This section reports the volume per atom, minimum optical phonon frequency and elastic constant C13 of 10 crystals that contain hafnium. The values were computed at the MACE-MPA-0 level using MACE. The mean atomic mass is determined by the formula and does not depend on the calculations.

```
crystal             volume per atom (Å³)  min. optical phonon at Γ (cm⁻¹)  C13 (GPa)  mean atomic mass (u)
HfTaSi2 (R-3m)                      17.7                             98.4      100.4                103.90
HfWSi (I4mm)                        16.5                             81.7      138.3                130.14
HfNiSi4 (R-3m)                      15.5                             96.2       75.1                 58.25
HfTaPb2O6 (P4/mmm)                  14.0                            −64.3      104.5                 86.98
YHf2TaO8 (I-4)                      11.9                             82.5       90.7                 62.90
Hf3CrC2N2 (P4mm)                    11.5                             46.5      123.9                 79.94
ZrHf2NbO8 (I-42m)                   11.4                             79.5      102.4                 55.76
ZrHfMo2N4 (P4/mmm)                  11.2                            −80.3      151.8                 64.71
HfMo3N4 (P4/mmm)                    11.0                           −179.9      214.1                 65.30
ZrHfCrN3 (P3m1)                     10.7                             90.9      152.6                 60.62
```

The elastic constant C13 ranges from 75.1 GPa for HfNiSi4 to 214.1 GPa for HfMo3N4. The table shows a tendency for the elastic constant C13 to decrease as the volume per atom increases. The tendency does not hold for HfWSi and YHf2TaO8. Of the two, HfWSi has the larger volume per atom, at 16.5 Å³ compared with 11.9 Å³. Its elastic constant C13, however, is higher: 138.3 GPa compared with 90.7 GPa. The tendency is broken once more by HfTaSi2 in comparison with HfNiSi4. Of the two, HfTaSi2 shows the larger volume per atom, 17.7 Å³ as opposed to 15.5 Å³. Its elastic constant C13 of 100.4 GPa is higher than that of HfNiSi4, which is 75.1 GPa. Among the 4 entries that contain nitrogen, the mean elastic constant C13 is 160.6 GPa. Among the other entries, it is 101.9 GPa. With volumes per atom of 11.2 Å³ and 11.0 Å³, ZrHfMo2N4 and HfMo3N4 are close in volume per atom. In elastic constant C13 they are far apart, at 151.8 GPa and 214.1 GPa. Some frequencies in the table carry a negative sign. These entries stand for imaginary modes. Their presence shows that the structure is not stable in this form.